### Computed values of mean nearest-neighbour distance and surface energy for films with (001) faces

The 13 films with (001) faces in the table below are compared by their mean nearest-neighbour distance and surface energy, which were computed with SevenNet 0.13.0 at the SevenNet-0 level.

```
crystal       crystal structure    film  mean nearest-neighbour distance (Å)  surface energy (J/m²)
SnAs(001)             rock salt  17.2 Å                                2.818                    0.2
AuSn4(001)                 Ccce  13.3 Å                                2.833                    0.2
PtBi2(001)                 Pa-3  13.4 Å                                2.809                    0.3
ScBi(001)             rock salt  18.0 Å                                2.982                    0.5
Ba2PbO4(001)             I4/mmm  13.3 Å                                2.340                    0.5
Zn2Al3(001)                C2/m  11.9 Å                                2.759                    0.5
GaN(001)              rock salt   6.3 Å                                2.073                    0.6
MgZnO2(001)            I4_1/amd   8.6 Å                                2.118                    0.7
ZrSiO4(001)              I4_1/a   5.3 Å                                1.745                    0.8
ScAlO3(001)                C2/m   6.4 Å                                1.935                    0.9
ZrSeO(001)                P2_13   8.7 Å                                2.240                    0.9
SnO2(001)              I4_1/amd  15.6 Å                                2.089                    1.3
Co(001)                   Fd-3m   4.3 Å                                2.353                    2.4
```

The mean nearest-neighbour distance and the surface energy appear to be inversely linked, since a larger mean nearest-neighbour distance generally comes with a lower surface energy in this set. Co(001) does not follow this trend, however: its mean nearest-neighbour distance is larger than that of GaN(001) (2.353 Å against 2.073 Å), yet its surface energy, 2.4 J/m², is higher than the 0.6 J/m² of GaN(001). Likewise, when SnO2(001) is compared with ZrSiO4(001), the mean nearest-neighbour distance is larger for SnO2(001) (2.089 Å rather than 1.745 Å), and yet its surface energy is higher (1.3 J/m² rather than 0.8 J/m²). Although the mean nearest-neighbour distance of Ba2PbO4(001) (2.340 Å) is almost equal to that of Co(001) (2.353 Å), the two crystals differ clearly in surface energy, with 0.5 J/m² and 2.4 J/m².